### Crystals of space group P-3m1, volume per atom, minimum direct gap and shear modulus

The following 6 crystals of space group P-3m1 are listed with their volume per atom, minimum direct gap and shear modulus, as calculated in VASP 6.6.1 with r2SCAN. Mean atomic mass is fixed by the formula and is not a calculated quantity.

```
crystal,volume per atom (Å³),mean atomic mass (u),minimum direct gap (eV),shear modulus (GPa)
SrCd2As2,25.959,92.5,0.7,31.9
YSc2N3,12.516,36.8,1.1,146.8
CaMg2Sb2,28.526,66.4,2.0,29.3
KTlBr2,36.752,100.8,3.7,6.8
SrCd2Sb2,30.898,111.2,0.4,20.9
SrCd2P2,24.024,74.9,1.2,37.5
```

Of the crystals listed, YSc2N3 has the highest shear modulus and KTlBr2 the lowest. The sequence of crystals by volume per atom is the exact reverse of their sequence by shear modulus. Shear modulus decreases at every step down the group in the series SrCd2P2 37.5 GPa, SrCd2As2 31.9 GPa, SrCd2Sb2 20.9 GPa.